**Crystals of four elements: calculated formation energy, density of states near the Fermi level and volume per atom**

This table lists 15 crystals of four elements together with their formation energy, density of states near the Fermi level and volume per atom, each computed with r2SCAN as implemented in the unnamed code.

| crystal | structure | formation energy (eV/atom) | DOS within 0.2 eV of the Fermi level (states/eV per atom) | volume per atom (Å³) |
|---|---|---|---|---|
| Si2Ge2PbC | P3m1 | 0.3695 | 0.2 | 19.175 |
| InAgAu2Sn2 | Immm | −0.0551 | 0.4 | 21.682 |
| Fe5Ni2Pd2Pt | P4mm | −0.1321 | 0.7 | 12.795 |
| TiCuAgRu | P4mm | −0.1401 | 0.3 | 14.582 |
| LiInAuSn | F-43m | −0.1851 | 0.4 | 20.438 |
| InNiAuSn | P3m1 | −0.2123 | 0.5 | 19.544 |
| Ni3PtSiGe3 | Pm | −0.3623 | 0.3 | 13.767 |
| Ti2Mo2SiGe | P4mm | −0.4835 | 0.6 | 15.693 |
| MgCuH3F | Amm2 | −0.6959 | 0.1 | 9.916 |
| TiTaNb2C4 | P2/m | −0.8266 | 0.3 | 10.953 |
| TiTaNbN3 | I4mm | −1.3640 | 0.4 | 10.313 |
| Ti2Ta2VN5 | P-6m2 | −1.4103 | 0.5 | 9.938 |
| ZrTi2TaN4 | P4mm | −1.6760 | 0.4 | 10.495 |
| KBaV2O6 | Fm-3m | −2.6608 | 0.2 | 11.475 |
| CaLaTi2O6 | Fm-3m | −3.4663 | 0.3 | 11.821 |

Si2Ge2PbC shows the highest formation energy of the set (0.3695 eV/atom). At the other end lies CaLaTi2O6, with −3.4663 eV/atom. In broad terms, the formation energy tends to be higher where the volume per atom is larger. Comparing CaLaTi2O6 with MgCuH3F illustrates a departure from the trend. With a volume per atom of 11.821 Å³ against 9.916 Å³, CaLaTi2O6 might be expected to follow the pattern, yet its formation energy of −3.4663 eV/atom is lower than the −0.6959 eV/atom found for MgCuH3F. These calculations give no indication of whether each crystal can be synthesised, and some of them have so far been proposed only on paper.